**Lattice parameter b, formation energy and mean nearest-neighbour distance of crystals of space group Pm that contain nitrogen**

Listed here are 12 crystals of space group Pm that contain nitrogen together with their lattice parameter b, formation energy and mean nearest-neighbour distance. The values were computed with PET-OMat-S+D3(BJ) in UPET 0.3.1.

```
crystal        b (Å)  formation energy (eV/atom)  mean nearest-neighbour distance (Å)
Si2Ge3SnN8    3.0814                       -0.42                                 1.80
Ge5SnN8       3.1463                       -0.11                                 1.86
Nb3Al3N8      3.3313                       -0.91                                 1.90
Y3Al3In2N8    3.4690                       -1.12                                 2.01
Hf2GeN4       3.3687                       -1.09                                 1.95
HfSi2Ge3N8    3.0839                       -0.70                                 1.80
Zr3HfSi2N8    3.2746                       -1.31                                 1.90
HfSi5N8       2.9871                       -1.21                                 1.75
SiGeSnN4      3.1298                       -0.32                                 1.83
Y3Al3Sb2N8    3.3919                       -1.02                                 2.00
Hf3Ge3N8      3.2938                       -0.81                                 1.91
Zr2HfSi2GeN8  3.1875                       -1.09                                 1.85
```

In general, the mean nearest-neighbour distance is larger where the lattice parameter b is larger. One departure from this concerns Nb3Al3N8 and Hf3Ge3N8. Although the lattice parameter b of Nb3Al3N8 is larger, at 3.3313 Å against 3.2938 Å, its mean nearest-neighbour distance is smaller, at 1.90 Å against 1.91 Å.